The table below lists the volume per atom and net spin moment per atom of 11 crystals that contain palladium, calculated with PBEsol in VASP 6.6.1. Not all of these crystals are necessarily obtainable in practice. Some exist only on paper, and calculations like these cannot settle the question.

\begin{tabular}{lrr}
\hline
crystal & volume per atom (Å³) & net moment per atom (μB) \\
\hline
VNiPd (P4/nmm) & 13.265 & 0.29 \\
Fe3Pd (P-3m1) & 12.431 & 2.08 \\
EuCdHgPd (F-43m) & 21.537 & 1.73 \\
LiDyPd4 (F-43m) & 17.180 & 0.79 \\
CrPdPt2 (P4/mmm) & 14.257 & 0.65 \\
MnCuPd2 (Heusler) & 13.608 & 1.12 \\
Co3Pd2 (C2/m) & 12.235 & 1.19 \\
EuAl9NiPd (P-6m2) & 17.771 & 0.60 \\
MnCoPd6 (P4/mmm) & 14.023 & 0.95 \\
FeAgPd2O4 (C2/m) & 12.354 & 0.23 \\
Co4AgPdSn2 (R3m) & 14.175 & 0.68 \\
\hline
\end{tabular}

EuCdHgPd has the largest volume per atom in the table, at 21.537 Å³, whereas the smallest volume per atom belongs to Co3Pd2, at 12.235 Å³. In this table there is no clear relation between the volume per atom and the net spin moment per atom. Co3Pd2 and FeAgPd2O4 have nearly the same volume per atom (12.235 Å³ and 12.354 Å³), but clearly different values of net spin moment per atom: 1.19 μB and 0.23 μB.